## Crystals with the Heusler structure: mean nearest-neighbour distance and density

Calculations with PET-MAD-S 1.6 in UPET 0.3.1 gave the mean nearest-neighbour distance and density of 16 crystals with the Heusler structure, which are listed here. Unlike the other columns, the mean atomic mass follows directly from the formula.

| crystal | mean nearest-neighbour distance (Å) | mean atomic mass (u) | density (g/cm³) |
|---|---|---|---|
| KNa2Sb | 3.3294 | 51.7 | 3.022 |
| Sc2ZnPd | 2.8631 | 65.4 | 6.013 |
| Li2InPb | 3.0001 | 84.0 | 6.708 |
| Li2CdPb | 2.9415 | 83.4 | 7.066 |
| Zr2ZnPd | 2.8842 | 88.6 | 7.962 |
| KTl2Bi | 3.5154 | 164.2 | 8.154 |
| LaMgHg2 | 3.1942 | 141.1 | 9.339 |
| LiIn2Ir | 2.8041 | 107.2 | 10.488 |
| TaNbMo2 | 2.7949 | 116.4 | 11.505 |
| ScInAu2 | 2.9258 | 138.4 | 11.922 |
| AlRu2W | 2.6431 | 103.2 | 12.062 |
| ScAuHg2 | 2.9576 | 160.8 | 13.406 |
| Ni2AuBi | 2.7360 | 130.8 | 13.780 |
| TaCu2W | 2.6374 | 123.0 | 14.458 |
| AuHgPd2 | 2.8061 | 152.6 | 14.898 |
| TiTaRe2 | 2.7345 | 150.3 | 15.857 |

The mean nearest-neighbour distance ranges from 2.6374 Å for TaCu2W to 3.5154 Å for KTl2Bi. Crystals with a higher density tend to have a smaller mean nearest-neighbour distance. LaMgHg2 and Sc2ZnPd run against this tendency: LaMgHg2 has the higher density (9.339 g/cm³ against 6.013 g/cm³), yet its mean nearest-neighbour distance is larger (3.1942 Å against 2.8631 Å). Likewise, ScAuHg2 has a higher density than LiIn2Ir (13.406 g/cm³ and 10.488 g/cm³, respectively), while the mean nearest-neighbour distance of ScAuHg2 (2.9576 Å) is larger than that of LiIn2Ir (2.8041 Å).